For 9 crystals of four elements, shear modulus and volume per atom were calculated with optB88-vdW using SIESTA 5.4.2. The results are given below.

| crystal | shear modulus (GPa) | volume per atom (Å³) |
|---|---|---|
| ScAlInN3 (P3m1) | 118.30 | 11.1 |
| Rb2ZnNiCl6 (P-3m1) | 7.76 | 24.8 |
| K2SrSb2O7 (I4/mmm) | 51.55 | 14.9 |
| Sc2AsPO8 (I-4m2) | 72.52 | 11.3 |
| Mg2InAgSe4 (I-42m) | 13.09 | 27.9 |
| YScAlN3 (P3m1) | 117.83 | 11.6 |
| Mg4SiSnO8 (F-43m) | 80.00 | 10.8 |
| Sc2AlInN4 (Cmmm) | 134.20 | 11.3 |
| LiMgAgSn (F-43m) | 13.41 | 19.3 |

In general, where the shear modulus is higher, the volume per atom is smaller. Sc2AlInN4 and Mg4SiSnO8 deviate from this tendency. Sc2AlInN4 has the higher shear modulus of the two (134.20 GPa against 80.00 GPa), yet its volume per atom is larger than that of Mg4SiSnO8 (11.3 Å³ against 10.8 Å³).